### Films with (010) faces: mean nearest-neighbour distance, surface energy and work function

To get a feel for how such data can be read, we start from a table of 14 films with (010) faces. Their mean nearest-neighbour distance, surface energy and work function were calculated with r2SCAN in VASP 6.6.1.

```
crystal        crystal structure    film  mean nearest-neighbour distance (Å)  surface energy (J/m²)  work function (eV)
TaNbP2(010)                 Pmm2   8.3 Å                                 2.46                   2.84                 4.7
ZrNi(010)                   Cmcm   9.9 Å                                 2.62                   1.64                 3.7
TaWMo(010)                  Amm2   4.5 Å                                 2.63                   3.08                 4.6
CoNi3Si4(010)             Pmc2_1  11.3 Å                                 2.24                   2.88                 4.3
NiSi(010)                   Pmmn  11.4 Å                                 2.30                   1.78                 5.0
Na6ZnGe2(010)               C2/m   7.8 Å                                 2.77                   0.52                 3.1
LaAu(010)                   Cmcm  11.4 Å                                 3.13                   0.78                 2.8
TiGe2(010)                  Fddd   8.5 Å                                 2.59                   1.32                 4.5
HfPtSi(010)                 Pnma   3.9 Å                                 2.54                   2.17                 4.4
TaWO4(010)                  Cmmm   3.5 Å                                 1.97                   1.58                 5.2
Ca3Au(010)                  Pnma   9.7 Å                                 3.01                   0.52                 2.7
NiRuSiGe(010)             Pmn2_1   5.5 Å                                 2.36                   2.37                 4.8
NiPtSi2(010)              Pmc2_1  11.6 Å                                 2.31                   2.19                 4.7
NbW3(010)                   Cmmm   9.0 Å                                 2.71                   3.23                 4.8
```

Of all the crystals listed, TaWO4(010) has the largest work function (5.2 eV) and Ca3Au(010) the smallest (2.7 eV). In most cases, the crystal with the larger work function of a pair is also the one whose mean nearest-neighbour distance is smaller, so one property tends to fall as the other rises. Not every pair follows the trend, however. NbW3(010) has a larger work function than CoNi3Si4(010), with 4.8 eV compared with 4.3 eV, but its mean nearest-neighbour distance of 2.71 Å is larger than the 2.24 Å of CoNi3Si4(010). Among the crystals listed, 3 contain tungsten. Their work function averages 4.9 eV, compared with 4.1 eV for the others.